The following table summarises the minimum optical phonon frequency, bulk modulus, formation energy and Young's modulus of 17 crystals that contain titanium, each calculated with PET-MAD-S 1.6 as implemented in UPET.

| crystal | structure | min. optical phonon at Γ (cm⁻¹) | bulk modulus (GPa) | formation energy (eV/atom) | Young's modulus (GPa) |
|---|---|---|---|---|---|
| Ti3Al11W2 | P4mm | 67.9 | 118 | −0.307 | 148.1 |
| Hf2Ti3NbN6 | C2/m | −103.2 | 241 | −1.821 | 341.8 |
| ZrTiSi2 | Pmc2_1 | 144.2 | 134 | −0.858 | 223.0 |
| Hf5TiC6 | C2/m | 108.5 | 221 | −1.096 | 418.3 |
| HfTiSi4 | Amm2 | 149.5 | 130 | −0.545 | 233.3 |
| MgZr2Ti | P4/mmm | 98.8 | 68 | 0.049 | 66.9 |
| TiAl3N4 | P-43m | 308.7 | 199 | −1.524 | 296.7 |
| HfTi4N5 | Immm | 131.7 | 242 | −1.966 | 367.4 |
| TiTaAl2 | Amm2 | 60.7 | 125 | −0.369 | 119.5 |
| Ti3MoN2 | Imm2 | 176.8 | 206 | −1.250 | 267.4 |
| TiNbGa6 | C2/m | 77.2 | 99 | −0.374 | 176.1 |
| Ti3Nb3Ga2 | Pmm2 | 78.2 | 111 | −0.290 | 124.2 |
| TiMoSe4 | Imma | −84.3 | 59 | −0.831 | 108.0 |
| Ti2W5 | Fmmm | 35.4 | 193 | −0.048 | 191.8 |
| Ti2NbVN4 | C2/m | −238.4 | 269 | −1.585 | 362.2 |
| Zr3Hf2TiN6 | Cm | 101.6 | 216 | −1.942 | 333.4 |
| Ti8Si7Ge | Fmmm | 83.2 | 132 | −0.528 | 135.9 |

Looking down the table, one sees that the formation energy mostly runs opposite to the Young's modulus: crystals with a higher Young's modulus usually have a lower formation energy. The trend does not hold for Ti2W5 and TiMoSe4. Although Ti2W5 has the higher Young's modulus of the two (191.8 GPa against 108.0 GPa), its formation energy is higher than that of TiMoSe4 (−0.048 eV/atom against −0.831 eV/atom). Hf5TiC6 and Zr3Hf2TiN6 are likewise an exception, since Hf5TiC6 has the higher Young's modulus, 418.3 GPa compared with 333.4 GPa, but a formation energy that is higher: −1.096 eV/atom compared with −1.942 eV/atom. The mean formation energy is −1.681 eV/atom for the 6 crystals that contain nitrogen and −0.472 eV/atom for all other entries.

The frequencies below zero in the table are imaginary frequencies, written with a minus sign by convention. They tell us that the structure is not stable in the form in which it was computed.